## Indium-doped crystals: density of states near the Fermi level and change in volume per atom

We compute the density of states near the Fermi level and change in volume per atom of 12 indium-doped crystals with r2SCAN+D3(BJ), using the unnamed plane-wave code, and collect the results in the table.

```
crystal     crystal structure                      defect  DOS within 0.4 eV of the Fermi level (states/eV per atom)  change in volume (%)
ZrSnTe4                 P-3m1  In-doped, cell of 24 atoms                                                       0.33                  -0.2
Ta2Sn3Se10               C2/m  In-doped, cell of 30 atoms                                                       0.26                   0.2
Cd4TeS3                  R-3m  In-doped, cell of 32 atoms                                                       0.10                   0.6
BaMgAgGe2               I-4m2  In-doped, cell of 45 atoms                                                       0.26                   1.1
Al3Ru2                 I4/mmm  In-doped, cell of 45 atoms                                                       0.28                   1.2
TiSe2                    R-3m  In-doped, cell of 36 atoms                                                       0.20                   1.5
TiNbAl6                  C2/m  In-doped, cell of 24 atoms                                                       0.30                   1.7
NbWMo2S8                P-6m2  In-doped, cell of 48 atoms                                                       0.30                   1.8
NbW2MoSe8                P3m1  In-doped, cell of 48 atoms                                                       0.34                   1.9
NbS2                 P6_3/mmc  In-doped, cell of 24 atoms                                                       0.52                   2.7
TiTe2               CdI2 type  In-doped, cell of 27 atoms                                                       0.44                   2.8
TaS2                     R-3m  In-doped, cell of 24 atoms                                                       0.39                   3.0
```

Where the change in volume per atom is larger, the density of states near the Fermi level is usually higher too. An exception is In-doped TiSe2, whose change in volume per atom of 1.5 % is larger than that of In-doped ZrSnTe4 (-0.2 %), while its density of states near the Fermi level, 0.20 states/eV per atom, is lower than that of In-doped ZrSnTe4, 0.33 states/eV per atom. Of all entries, In-doped TaS2 has the largest change in volume per atom, at 3.0 %, and In-doped ZrSnTe4 has the smallest, at -0.2 %.